Computed values: transverse speed of sound, Poisson's ratio and formation energy of crystals of space group P3m1

In this example, the unnamed code and PBEsol were used to calculate the transverse speed of sound, Poisson's ratio and formation energy for 10 crystals of space group P3m1, and the results are collected in the table below. Unlike the other columns, the mean atomic mass comes from the formula alone, not from the calculations.

```
crystal     transverse speed of sound (km/s)  Poisson's ratio  formation energy (eV/atom)  mean atomic mass (u)
VMo2SiC4                                 3.3           0.3697                        0.28                  39.9
Ga6Sb3As2P                               2.6           0.2489                       -0.18                  80.4
ZrTi3Re8                                 2.2           0.3789                       -0.22                 143.7
Al3CoCu                                  4.2           0.2311                       -0.41                  40.7
Zn2Hg2SeS3                               1.8           0.3489                       -0.45                  88.4
Cd4Hg2SeS5                               1.7           0.3716                       -0.48                  90.8
Zn4TeSe3                                 2.2           0.3069                       -0.58                  78.3
Mg3Te2Se                                 1.8           0.3552                       -0.93                  67.8
Mg3Zn2CdO6                               3.7           0.2904                       -1.96                  34.3
MgZnO2                                   3.2           0.3525                       -2.06                  30.4
```

One trend stands out: when the transverse speed of sound is higher, the mean atomic mass is in most cases lower. Not every pair follows it. Compare Al3CoCu and MgZnO2: the transverse speed of sound of Al3CoCu is 4.2 km/s, that of MgZnO2 is 3.2 km/s, but for the mean atomic mass we find 40.7 u for Al3CoCu and 30.4 u for MgZnO2, so the mean atomic mass of Al3CoCu is higher. For a further exception, take Ga6Sb3As2P and Mg3Te2Se. You would expect Ga6Sb3As2P, with the higher transverse speed of sound of 2.6 km/s against 1.8 km/s, to follow the trend. Its mean atomic mass, however, is higher: 80.4 u for Ga6Sb3As2P compared with 67.8 u for Mg3Te2Se. Looking down the column, Al3CoCu has the highest transverse speed of sound in the table (4.2 km/s), while Cd4Hg2SeS5 has the lowest (1.7 km/s).